**Calculated mean nearest-neighbour distance and density for crystals that contain selenium**

Here are 9 crystals that contain selenium. The columns show mean nearest-neighbour distance and density. These are calculated values. The method is LDA, and the program is SIESTA 5.4.2. The atomic mass values are not results of the calculations. They follow from the composition in the formula.

```
crystal            mean atomic mass (u)  mean nearest-neighbour distance (Å)  density (g/cm³)
MgCdSe2 (P-4m2)                      74                                2.573            4.587
AlGaTeSe2 (R3m)                      76                                2.597            5.537
Ba2MgWSe6 (Fm-3m)                    96                                2.695            6.295
InSe (Pnnm)                          97                                2.654            6.461
ZrHfTe2SeS (Pm)                     106                                2.661            7.090
Pt3WSe7S (P3m1)                     113                                2.502            9.445
TaReSe4 (P2/m)                      114                                2.546            9.534
InAuSe2 (R-3m)                      117                                2.770            9.008
GaTlTeSe (P-6m2)                    120                                2.631            6.762
```

The density and the mean atomic mass tend to rise together. A higher density usually comes with a higher mean atomic mass. Some crystals may not follow. Not every pair fits. Pt3WSe7S has the higher density, 9.445 g/cm³ compared with 6.762 g/cm³ for GaTlTeSe. Its mean atomic mass, 113 u, is lower than the 120 u of GaTlTeSe. GaTlTeSe is the less dense crystal, although its atoms are heavier. The volume per atom settles it. It is 29.51 Å³ for GaTlTeSe and 19.84 Å³ for Pt3WSe7S. Density equals mean atomic mass over volume per atom. The larger volume outweighs the larger mass. The top value of the density belongs to TaReSe4: 9.534 g/cm³. The bottom value belongs to MgCdSe2: 4.587 g/cm³.

Expect slightly high densities from LDA. The reason is that its volumes are usually slightly too small.